Table of computed Fermi velocity and mean nearest-neighbour distance for crystals with the fluorite structure

The following table presents the Fermi velocity and mean nearest-neighbour distance of 8 crystals with the fluorite structure, as calculated with rev-vdW-DF2 using CP2K 2026.2.

\begin{tabular}{lrr}
\hline
crystal & mean Fermi velocity (×10⁵ m/s) & mean nearest-neighbour distance (Å) \\
\hline
ScH2 & 5.4 & 2.06 \\
CoSi2 & 7.3 & 2.32 \\
LaH2 & 5.5 & 2.44 \\
ZrH2 & 2.6 & 2.07 \\
ScBr2 & 1.2 & 2.92 \\
CoMo2 & 3.3 & 2.47 \\
ScCl2 & 1.2 & 2.74 \\
ScI2 & 1.4 & 3.18 \\
\hline
\end{tabular}

A higher Fermi velocity is, for the most part, accompanied by a smaller mean nearest-neighbour distance. CoSi2 and ScH2 do not follow the tendency. The Fermi velocity is 7.3 ×10⁵ m/s for CoSi2 and 5.4 ×10⁵ m/s for ScH2, so higher for CoSi2, while the mean nearest-neighbour distance of CoSi2 (2.32 Å) is larger than that of ScH2 (2.06 Å).